Collected here are the effective electron mass and isotopically pure lattice thermal conductivity at 300 K of 7 crystals with the cubic perovskite structure that contain fluorine. None of the values is taken from experiment, since each was obtained in a PBEsol calculation with VASP.

| crystal | electron mass (mₑ) | lattice thermal conductivity at 300 K, single isotopes (W/(m K)) |
|---|---|---|
| BaLiF3 | 0.6 | 2.81 |
| ZnTlF3 | 0.5 | 1.76 |
| KMgF3 | 0.5 | 6.16 |
| CsCaF3 | 0.4 | 2.42 |
| CsMgF3 | 0.4 | 3.63 |
| RbZnF3 | 0.4 | 3.02 |
| CsCdF3 | 0.4 | 1.48 |

Within the table, KMgF3 has the highest isotopically pure lattice thermal conductivity at 300 K, at 6.16 W/(m K), while CsCdF3 has the lowest, at 1.48 W/(m K). The values of isotopically pure lattice thermal conductivity at 300 K give no useful indication of the effective electron mass within this set of crystals.